## Crystals of space group Imm2: calculated mean nearest-neighbour distance and density

Below are mean nearest-neighbour distance and density of 7 crystals of space group Imm2. They come from GFN1-xTB calculations run in tblite.

\begin{tabular}{lrr}
\hline
crystal & mean nearest-neighbour distance (Å) & density (g/cm³) \\
\hline
AlGa2AsP2 & 2.419 & 3.8 \\
Si2Sn & 2.447 & 3.9 \\
SiGe5Sn4 & 2.555 & 5.3 \\
Al5SbP4 & 2.388 & 2.9 \\
Al2Ga3As5 & 2.446 & 4.6 \\
AlGa4As4P & 2.447 & 4.5 \\
Ga3In2AsP4 & 2.473 & 4.5 \\
\hline
\end{tabular}

The mean nearest-neighbour distance ranges from 2.388 Å for Al5SbP4 to 2.555 Å for SiGe5Sn4. The density and the mean nearest-neighbour distance tend to rise together. The tendency does not hold for Al2Ga3As5 and Si2Sn. Al2Ga3As5 has a higher density (4.6 g/cm³ vs. 3.9 g/cm³). Its mean nearest-neighbour distance is nonetheless smaller (2.446 Å vs. 2.447 Å).